### Lattice parameter a and longitudinal speed of sound for a set of crystals with the rock-salt structure

Calculations with UPET 0.3.1 at the PET-MAD-S 1.6 level furnish the lattice parameter a and longitudinal speed of sound of the 18 crystals with the rock-salt structure collected in the following table.

| crystal | a (Å) | longitudinal speed of sound (km/s) |
|---|---|---|
| LiH | 4.00 | 10.6 |
| GeTe | 5.97 | 4.0 |
| SnTe | 6.39 | 3.2 |
| TiAs | 5.18 | 5.9 |
| PbS | 5.98 | 3.5 |
| BaO | 5.54 | 4.6 |
| InN | 4.65 | 6.2 |
| GaS | 5.20 | 5.2 |
| CsBr | 7.31 | 2.2 |
| AlN | 4.04 | 11.0 |
| LiI | 5.99 | 3.2 |
| LiBr | 5.47 | 3.9 |
| CaO | 4.80 | 7.9 |
| LaSe | 6.10 | 4.4 |
| GeSe | 5.64 | 4.4 |
| TiP | 4.99 | 7.3 |
| CaTe | 6.39 | 4.2 |
| PbTe | 6.55 | 2.9 |

In most cases, the crystal with the larger lattice parameter a of a given pair is the one with the lower longitudinal speed of sound. Compare LaSe with LiBr: the lattice parameter a is larger for LaSe (6.10 Å, against 5.47 Å), whereas the longitudinal speed of sound is higher (4.4 km/s, against 3.9 km/s). Another case of this kind concerns CaTe and PbS. Although the lattice parameter a of CaTe is larger (6.39 Å, as opposed to 5.98 Å for PbS), its longitudinal speed of sound is higher, namely 4.2 km/s against 3.5 km/s.